This record gives calculated density, formation energy and volume per atom for 15 crystals that contain boron. The calculations were run in UPET with PET-OMAD-S. The mean atomic mass was not a result of the calculations. It followed from the chemical formula.

```
crystal            density (g/cm³)  mean atomic mass (u)  formation energy (eV/atom)  volume per atom (Å³)
BN (WC type)                  3.57                    12                        1.10                 5.773
B4PN3 (P3m1)                  3.40                    15                       -0.76                 7.104
Al5B2N7 (R3m)                 3.28                    18                       -1.19                 9.199
ScBN2 (P4/mmm)                3.81                    21                       -0.11                 9.120
ZrAl2B6 (R-3m)                4.21                    23                       -0.34                 9.202
Sc5BN6 (P3m1)                 3.44                    27                       -1.44                12.875
InBN2 (P-6m2)                 5.56                    38                        0.92                11.477
HfTiB4 (Immm)                 8.18                    45                       -1.06                 9.123
ZrTa2B6 (R-3m)               10.26                    58                       -0.86                 9.319
In4B2AsP5 (Cm)                4.85                    59                       -0.07                20.297
Mo6BC3 (Amm2)                 9.49                    62                        0.01                10.889
HfVB2 (Pmn2_1)                9.68                    63                       -0.75                10.767
GaAg2BSe4 (I-4)               5.94                    77                       -0.24                21.404
Al2InBSb4 (Pmm2)              5.13                    83                        0.11                26.982
Ti3Ta3Si2B (P31m)             9.47                    84                       -0.65                14.681
```

Of all entries, Al2InBSb4 had the largest volume per atom (26.982 Å³) and BN the smallest (5.773 Å³). In most cases, the crystals with the larger volume per atom also showed the higher mean atomic mass. The trend did not hold for Sc5BN6 compared with ZrTa2B6. Although Sc5BN6 had the larger volume per atom (12.875 Å³ versus 9.319 Å³), its mean atomic mass (27 u) was lower than that of ZrTa2B6 (58 u). The tendency also failed for ZrAl2B6 compared with HfTiB4. The volume per atom was larger for ZrAl2B6, at 9.202 Å³ against 9.123 Å³ for HfTiB4, and yet the mean atomic mass of ZrAl2B6, at 23 u, was lower than the 45 u of HfTiB4.

No conclusion was drawn on whether all listed crystals could be made, since calculations of this kind did not address that, and some were hypothetical.